Results: minimum direct gaps for crystals that contain hafnium

I ran r2SCAN calculations in GPAW for 11 crystals that contain hafnium and collected their minimum direct gaps in the table below. The geometries come from an earlier relaxation with PBEsol. Mean atomic mass is taken from the formula and is not an output of the runs.

| crystal | mean atomic mass (u) | minimum direct gap (eV) |
|---|---|---|
| NaSrHfBiO6 (F-43m) | 59 | 2.3 |
| SrLiHfBiO6 (F-43m) | 58 | 2.4 |
| HfSnPb2O6 (Amm2) | 81 | 2.8 |
| Ca2HfPbO6 (I4/m) | 56 | 2.8 |
| BaHfSO2 (P4/mmm) | 76 | 2.9 |
| HfTiO4 (P-4m2) | 48 | 2.9 |
| HfPbO3 (P4mm) | 87 | 3.1 |
| HfTiPb2O6 (Imm2) | 74 | 3.2 |
| BaHf2PbO6 (Amm2) | 80 | 4.4 |
| BaSrHf2O6 (P4/mmm) | 68 | 4.5 |
| HfSiO4 (I4_1/amd) | 45 | 6.4 |

The mean atomic mass and the minimum direct gap do not appear to be related in any clear way here. HfSiO4 has the largest minimum direct gap in the table, 6.4 eV, and NaSrHfBiO6 has the smallest minimum direct gap, 2.3 eV.